Below are 11 crystals of space group C2/m that contain germanium. For each, the table gives volume per atom and formation energy, calculated with MACE-MPA-0 in MACE.

<table>
<tr><th>crystal</th><th>volume per atom (Å³)</th><th>formation energy (eV/atom)</th></tr>
<tr><td>SiGe3</td><td>22.473</td><td>0.0072</td></tr>
<tr><td>SiGe7</td><td>22.913</td><td>0.0049</td></tr>
<tr><td>GeBiSbTe4</td><td>31.288</td><td>-0.0374</td></tr>
<tr><td>Ge3Sn2</td><td>27.768</td><td>0.0523</td></tr>
<tr><td>Ge4Sn</td><td>25.592</td><td>0.0352</td></tr>
<tr><td>SrScFe4Ge4</td><td>16.434</td><td>-0.2927</td></tr>
<tr><td>GeSn</td><td>23.710</td><td>0.1345</td></tr>
<tr><td>NbReGe4</td><td>15.589</td><td>-0.0955</td></tr>
<tr><td>In2SiGeO7</td><td>12.949</td><td>-2.0974</td></tr>
<tr><td>CoGe</td><td>13.222</td><td>-0.2200</td></tr>
<tr><td>Ge3SnO8</td><td>10.406</td><td>-1.7624</td></tr>
</table>

- Compare the two ends. GeBiSbTe4 shows the largest volume per atom, 31.288 Å³. Ge3SnO8 shows the smallest volume per atom, 10.406 Å³.
- Look at formation energy and volume per atom side by side. A higher formation energy usually comes with a larger volume per atom.
- Not every crystal fits. GeSn has a higher formation energy than GeBiSbTe4 (0.1345 eV/atom against -0.0374 eV/atom), but a smaller volume per atom (23.710 Å³ against 31.288 Å³).